Calculated maximum atomic spin moment and gap between filled and empty levels for point defects in crystals that contain silicon

Here we list maximum atomic spin moment and gap between filled and empty levels for 10 point defects in crystals that contain silicon. The calculations used PBE and were run in GPAW 26.7.0. Structure relaxation was done with PBEsol prior to the calculations listed here.

```
crystal,crystal structure,defect,max. spin moment of an atom (μB),gap between filled and empty levels (eV)
SiO2,Fddd,"Si vacancy, cell of 35 atoms",0.6,0.49
Ge2SiN4,Cc,"N vacancy (site 3 of 4), cell of 27 atoms",0.1,0.00
Mg2SiO4,spinel,25% Ga,0.1,0.00
SiGe2SnO8,C2,"Sb-doped, cell of 24 atoms",0.2,0.18
ZrHfSi2O8,I-4,"Si vacancy (site 2 of 2), cell of 23 atoms",0.4,0.47
SiCO4,C222_1,"B-doped, cell of 24 atoms",0.1,0.00
Zr2SiGeO8,P-4m2,"Al-doped, cell of 24 atoms",0.1,0.00
TiSi2O6,C222,"Ti vacancy, cell of 35 atoms",0.5,0.24
SiGe5N8,F-43m,"Ga-doped, cell of 28 atoms",0.0,0.00
Si2SnO6,C2,"Sn vacancy, cell of 35 atoms",0.5,0.48
```

The 4 crystals that contain germanium have a mean gap between filled and empty levels of 0.04 eV. The others have a mean of 0.28 eV. Crystals with a larger maximum atomic spin moment mostly have a larger gap between filled and empty levels as well. There are exceptions. The Ti vacancy in TiSi2O6 is an exception. Its maximum atomic spin moment is larger than that of the Si vacancy in ZrHfSi2O8 (0.5 μB against 0.4 μB). Yet its gap between filled and empty levels is smaller: 0.24 eV against 0.47 eV.